**The volume per atom and minimum direct gap of crystals that contain oxygen as calculated**

The table below lists 8 crystals that contain oxygen together with their volume per atom and minimum direct gap, all of which were calculated with LDA+U in GPAW 26.7.0.

\begin{tabular}{lrr}
\hline
crystal & volume per atom (Å³) & minimum direct gap (eV) \\
\hline
LiCoO2 (R-3m) & 7.74 & 2.6 \\
LiCoO2 (P6\_3mc) & 7.81 & 2.6 \\
ZnO (rock salt) & 9.29 & 2.7 \\
AlGaCu2O4 (P-3m1) & 10.27 & 2.9 \\
LaAlO3 (cubic perovskite) & 10.53 & 3.5 \\
ScGaCu2O4 (P-3m1) & 11.45 & 2.3 \\
GaInCu2O4 (P-3m1) & 11.95 & 1.8 \\
LaScO3 (cubic perovskite) & 12.66 & 2.8 \\
\hline
\end{tabular}

The two ends of the table in minimum direct gap are LaAlO3, with 3.5 eV, and GaInCu2O4, with 1.8 eV, the former having the largest minimum direct gap and the latter the smallest minimum direct gap. Knowing the volume per atom of a crystal in this table tells us little about its minimum direct gap, since the two are not related in any evident way. If we separate out the 3 crystals that contain copper, their mean minimum direct gap is 2.3 eV, while the others average 2.8 eV.